### Calculated band gap, shear modulus and elastic constant C33 of crystals of four elements

The table below lists the band gap, shear modulus and elastic constant C33 of 15 crystals of four elements, all calculated at the PBEsol level with VASP.

```
crystal	structure	band gap (eV)	shear modulus (GPa)	C33 (GPa)
ScAlB2N4	P-42m	2.019	66.45	454.39
ZrNb3C2N2	P3m1	0.000	153.77	586.30
ZrTiVN3	I4mm	0.000	156.96	515.19
In3SbPN	P3m1	0.000	22.02	121.99
ScAlBi2O6	P-6m2	1.146	48.66	227.48
ZrTiNbN3	I4mm	0.000	158.94	566.04
NaLiTa2O6	R32	2.960	84.31	272.39
MgCd3Te2Se2	P3m1	0.479	13.18	71.90
HfNbV2N4	P3m1	0.000	184.18	663.69
CaYPS	P4/mmm	0.000	53.09	170.92
Al4GaSb3P2	R3m	0.243	34.09	126.06
AlGaIn2As4	P-42m	0.238	32.57	91.92
YScAl2O6	P-3m1	3.861	94.36	295.08
Zn2CdSe2S	I-4m2	1.022	23.85	86.06
AlGaCO	P6_3mc	0.705	91.62	451.29
```

No crystal in the table exceeds HfNbV2N4 in elastic constant C33 (663.69 GPa), and none falls below MgCd3Te2Se2 (71.90 GPa). Taken as a whole, the table shows the shear modulus increasing with the elastic constant C33, albeit not in every case. Compare ScAlB2N4 with YScAl2O6: the elastic constant C33 is higher for ScAlB2N4 (454.39 GPa, against 295.08 GPa), whereas the shear modulus is lower (66.45 GPa, against 94.36 GPa). The band gaps obtained with PBEsol are, as a rule, smaller than those found by experiment.